# Distance to the site's neighbours, maximum gap near the Fermi level and change in volume per atom of point defects in crystals that contain oxygen

The following table holds 9 point defects in crystals that contain oxygen. For each of them the distance to the site's neighbours, maximum gap near the Fermi level and change in volume per atom were calculated with PBEsol, and the program used was VASP.

| crystal | crystal structure | defect | mean distance to neighbours (Å) | max. gap near the Fermi level (eV) | change in volume (%) |
|---|---|---|---|---|---|
| MgAl2O4 | R3m | Hg-doped, cell of 28 atoms | 2.155 | 2.6 | 5.3 |
| Ga2O3 | C2/m | 12.5% Sn | 2.015 | 1.3 | 5.3 |
| Zr3HfO8 | P-4m2 | 16.7% La | 2.339 | 3.9 | 4.6 |
| ScAl3O6 | P-3m1 | 8.33% Sn | 2.238 | 2.4 | 2.9 |
| LuNbSi2O8 | I-4m2 | Ga-doped, cell of 36 atoms | 1.808 | 2.8 | 1.9 |
| MgZnO2 | C2/m | Ga-doped, cell of 36 atoms | 2.057 | 2.0 | 1.4 |
| BeO | P4_2/mnm | 6.25% N | 1.701 | 5.7 | 0.9 |
| SiGeO4 | Cmmm | 6.25% N, +2% biaxial strain in the (001) plane | 1.874 | 1.8 | 0.5 |
| BaTiO3 | Amm2 | La-doped, cell of 30 atoms | 2.736 | 2.0 | −2.6 |

For these crystals, the distance to the site's neighbours does not rise or fall in any regular way with the maximum gap near the Fermi level. The maximum gap near the Fermi level ranges from 1.3 eV for Ga2O3 with 12.5% Sn up to 5.7 eV for BeO with 6.25% N.